Here we collect Poisson's ratio and minimum direct gap of 14 crystals of space group C2, each value calculated with PBEsol using GPAW.

| crystal | Poisson's ratio | minimum direct gap (eV) |
|---|---|---|
| HfSnSe2S2 | 0.263 | 1.100 |
| Cs2AlGaS4 | 0.286 | 3.162 |
| SiGeSn2Se4S4 | 0.250 | 1.657 |
| HfTiSe2S2 | 0.256 | 1.656 |
| Al3GaOs2 | 0.259 | 0.946 |
| ScInSi2O7 | 0.322 | 3.610 |
| Li2Ga2TeSe3 | 0.315 | 1.941 |
| AlIn4As3P2 | 0.290 | 0.435 |
| Li2Ga2TeS3 | 0.306 | 2.428 |
| Zn2Si2As3P | 0.254 | 1.029 |
| GeC3O8 | 0.176 | 3.942 |
| Ga2Cu2TeS3 | 0.316 | 0.519 |
| Si5Ge2C3 | 0.204 | 0.484 |
| Al3GaFe2 | 0.264 | 0.630 |

The Poisson's ratio is highest for ScInSi2O7 (0.322) and lowest for GeC3O8 (0.176). For this set, knowing the minimum direct gap tells us little about the Poisson's ratio. We split the table: 3 crystals contain germanium and average 0.210 for the Poisson's ratio, the remaining ones 0.285.